# Crystals that contain ruthenium: density and volume per atom

Listed below are the density and volume per atom of 8 crystals that contain ruthenium, as calculated with PBEsol in the unnamed code. The column for mean atomic mass comes straight from the formula of each crystal, not from the calculations.

| crystal | density (g/cm³) | volume per atom (Å³) | mean atomic mass (u) |
|---|---|---|---|
| ZrRuSi2Ge2 (C2) | 7.2 | 15.1 | 65.62 |
| PdRuGe2 (P2_1) | 10.2 | 14.4 | 88.19 |
| RuMo (P-3m1) | 11.4 | 14.4 | 98.51 |
| Co2Ru3Si10 (I4/mmm) | 5.6 | 13.8 | 46.80 |
| IrRu3 (Cu3Au type) | 15.2 | 13.5 | 123.86 |
| Ni3RuSi8 (Pm-3m) | 5.2 | 13.4 | 41.82 |
| VRu3 (P6_3/mmc) | 11.1 | 13.2 | 88.54 |
| Cu3Ru (Cu3Au type) | 10.1 | 12.0 | 72.93 |

For these crystals, mean atomic mass and density give one and the same order from top to bottom. A mean density of 6.0 g/cm³ is found for the 3 crystals that contain silicon, and one of 11.6 g/cm³ for all others.